The following table contains calculated minimum direct gap and mean nearest-neighbour distance for 8 crystals that contain oxygen. The calculations were done with vdW-DF-cx in SIESTA. The mean atomic mass in the table is not a result of the calculations but follows directly from the chemical formula.

| crystal | minimum direct gap (eV) | mean nearest-neighbour distance (Å) | mean atomic mass (u) |
|---|---|---|---|
| MgO (rock salt) | 4.445 | 2.1291 | 20.15 |
| CrWO6 (Amm2) | 1.775 | 1.7151 | 41.48 |
| ZnSnO3 (Amm2) | 0.510 | 1.9936 | 46.42 |
| SnO2 (I4_1/amd) | 1.383 | 2.0914 | 50.24 |
| Sr2ZnCu2S2O2 (I4/mmm) | 1.348 | 2.3178 | 51.54 |
| ZrHfO4 (R-3m) | 3.662 | 2.1900 | 55.62 |
| La2SeO2 (P-3m1) | 2.782 | 2.5489 | 77.76 |
| LaIO (P4/nmm) | 3.224 | 2.7498 | 93.94 |

- Crystals with a higher mean atomic mass tend to have a larger mean nearest-neighbour distance as well, although the trend is not without exceptions.
- This does not hold for ZnSnO3 and MgO. Although the mean atomic mass of ZnSnO3 is higher (46.42 u compared with 20.15 u), its mean nearest-neighbour distance of 1.9936 Å is smaller than the 2.1291 Å of MgO.
- The mean nearest-neighbour distance ranges from 1.7151 Å for CrWO6 to 2.7498 Å for LaIO.